The following table holds calculated values. It gives the Fermi velocity and density of states near the Fermi level for 7 crystals that contain arsenic. The calculations used PBEsol in CP2K 2026.2. The structures used here were not relaxed with the same method. Their relaxation had been done with rev-vdW-DF2. The column for mean atomic mass needs no calculation. It is taken from the chemical formula.

```
crystal          mean Fermi velocity (×10⁵ m/s)  DOS within 0.2 eV of the Fermi level (states/eV per atom)  mean atomic mass (u)
MnFeAsCl (Pmm2)                            2.68                                                      0.617                  55.3
FeNiAsCl (Pmm2)                            1.70                                                      0.977                  56.2
VGe2As (R3m)                               2.84                                                      0.642                  67.8
FePdAsCl (Pmm2)                            2.09                                                      0.841                  68.2
VPbAsN (P3m1)                              5.90                                                      0.492                  86.8
ZrPbAsN (P3m1)                             7.35                                                      0.406                  96.8
HfPbAsN (P3m1)                             7.89                                                      0.372                 118.7
```

The table shows a tendency. The Fermi velocity mostly falls as the density of states near the Fermi level grows. VGe2As and MnFeAsCl go against this tendency. The density of states near the Fermi level of VGe2As is higher, at 0.642 states/eV per atom against 0.617 states/eV per atom. Yet its Fermi velocity is higher, at 2.84 ×10⁵ m/s against 2.68 ×10⁵ m/s.